### Data set of effective electron mass, density and effective hole mass for crystals that contain rubidium

Here you will find calculated values of the effective electron mass, density and effective hole mass for 10 crystals that contain rubidium. The calculations were done with PBEsol in the unnamed code. The mean atomic mass depends only on the formula and is listed for reference, not as a calculated result.

| crystal | electron mass (mₑ) | mean atomic mass (u) | density (g/cm³) | hole mass (mₑ) |
|---|---|---|---|---|
| RbBiTe2 (P6_3/mmc) | 0.14 | 137.41 | 6.0 | 1.2 |
| RbKPb2I6 (P4/mmm) | 0.15 | 130.04 | 4.4 | 0.1 |
| RbLuTe2 (I4/mcm) | 0.84 | 128.91 | 5.8 | 0.9 |
| Cs5RbI6 (P-3m1) | 0.33 | 125.95 | 3.8 | 1.2 |
| RbAg2I3 (Cmcm) | 0.25 | 113.65 | 5.1 | 0.7 |
| Cs5RbO6 (Imm2) | 0.58 | 70.50 | 4.7 | 1.7 |
| Rb3W2Cl9 (P6_3/mmc) | 5.76 | 67.37 | 4.2 | 1.6 |
| RbO (Immm) | 0.66 | 50.73 | 3.9 | 2.4 |
| Rb3Cr2Cl9 (P6_3/mmc) | 2.03 | 48.53 | 3.1 | 4.0 |
| Rb3As5O9 (P31m) | 0.63 | 45.59 | 3.7 | 1.9 |

The effective hole mass ranges from 0.1 mₑ for RbKPb2I6 to 4.0 mₑ for Rb3Cr2Cl9. In most cases, a crystal whose effective hole mass is larger has a mean atomic mass that is lower, although there are exceptions. Compare RbBiTe2 with RbAg2I3. Although RbBiTe2 has the larger effective hole mass (1.2 mₑ, against 0.7 mₑ for RbAg2I3), its mean atomic mass of 137.41 u is higher than the 113.65 u of RbAg2I3. Among the crystals, 3 contain iodine. Their mean effective hole mass is 0.7 mₑ, compared with 2.0 mₑ for the others.